Young's modulus and elastic constant C44 in crystals that contain bismuth

Listed here are 13 crystals that contain bismuth with their Young's modulus and elastic constant C44, as calculated with SevenNet-l3i5 in SevenNet 0.13.0.

| crystal | structure | Young's modulus (GPa) | C44 (GPa) |
|---|---|---|---|
| GaInBi2 | P4_2/nmc | 9.07 | 2.5 |
| FeRuBi2O6 | R3 | 100.35 | 42.8 |
| BaRuBi2 | I4/mmm | 41.24 | 12.4 |
| MgSnBi2 | R3m | 9.23 | 4.4 |
| LaScAlBiO6 | R3 | 121.41 | 43.4 |
| CsZr2BiO6 | P4/mmm | 172.42 | 51.0 |
| CaMg2Bi2 | P-3m1 | 34.67 | 14.3 |
| RbBiF4 | R-3m | 48.16 | 19.2 |
| LiHfTiBiO6 | R3 | 118.07 | 35.5 |
| K2NbBiO6 | Fm-3m | 202.89 | 64.5 |
| GaInBi2 | P-4m2 | 27.02 | 10.6 |
| Mn3Ni3BiP2 | P-6 | 60.28 | 32.3 |
| RuBiO3 | R3c | 108.63 | 54.9 |

The Young's modulus ranges from 9.07 GPa for GaInBi2 (P4_2/nmc) to 202.89 GPa for K2NbBiO6. On the whole, the elastic constant C44 is higher where the Young's modulus is higher. LaScAlBiO6 has a higher Young's modulus than RuBiO3 (121.41 GPa against 108.63 GPa), yet its elastic constant C44 is lower: 43.4 GPa against 54.9 GPa.